# Crystals that contain carbon: elastic constant C44, bulk modulus and shear modulus

For 10 crystals that contain carbon, we calculate the elastic constant C44, bulk modulus and shear modulus with r2SCAN, running the calculations in the unnamed code, and collect the results in the table below. The formula alone fixes the mean atomic mass, so this column is not a computed result.

```
crystal	mean atomic mass (u)	C44 (GPa)	bulk modulus (GPa)	shear modulus (GPa)
Si3C (P-4m2)	24.1	126.22	132.42	94.6
TiC (rock salt)	29.9	190.81	263.45	193.5
TiSiC2 (R3m)	25.0	35.54	191.03	77.2
Cs2PdC2 (P-3m1)	79.3	4.16	31.65	12.3
MgZn3C4N8 (R-3m)	23.8	8.92	119.59	32.5
Hf2TiC2N (P-3m1)	73.8	200.58	256.08	200.3
TaNb2C3 (P-6m2)	67.1	47.21	287.30	111.2
ZrVC2 (P4/mmm)	41.5	173.20	251.51	182.7
Zr4C3N (Pm-3m)	51.9	176.73	240.29	183.3
YAg2B2C (I4/mmm)	56.4	34.01	138.47	53.0
```

The highest elastic constant C44 belongs to Hf2TiC2N (200.58 GPa) and the lowest to Cs2PdC2 (4.16 GPa). Crystals with a higher shear modulus mostly have a higher elastic constant C44 as well. The trend does not hold for TaNb2C3 and Si3C. The shear modulus of TaNb2C3 (111.2 GPa) exceeds that of Si3C (94.6 GPa), while the elastic constant C44 of TaNb2C3 (47.21 GPa) is lower than the 126.22 GPa of Si3C.